## Crystals that contain osmium: Fermi velocity and density

Below are 10 crystals that contain osmium with their Fermi velocity and density. All values were calculated with PBEsol using GPAW.

| crystal | structure | mean Fermi velocity (×10⁵ m/s) | density (g/cm³) |
|---|---|---|---|
| AlOs3 | Fm-3m | 2.573 | 17.8 |
| AlOs2Mo | Heusler | 3.597 | 14.8 |
| YMgScOs | F-43m | 3.972 | 7.4 |
| LaYMgOs | F-43m | 4.308 | 8.0 |
| LuYMgOs | F-43m | 4.548 | 9.6 |
| OsPbAsP | P3m1 | 4.665 | 8.9 |
| Ta2VOs | Heusler | 4.716 | 16.2 |
| Ta2OsW | Heusler | 4.884 | 19.0 |
| LuYZnOs | F-43m | 5.269 | 11.1 |
| LuYAuOs | F-43m | 6.741 | 13.6 |

Ta2OsW has the highest density (19.0 g/cm³), while YMgScOs has the lowest density (7.4 g/cm³). The data show no evident relation between the density and the Fermi velocity. Splitting the table, the 3 crystals that contain magnesium give a mean density of 8.3 g/cm³, and the rest give 14.5 g/cm³.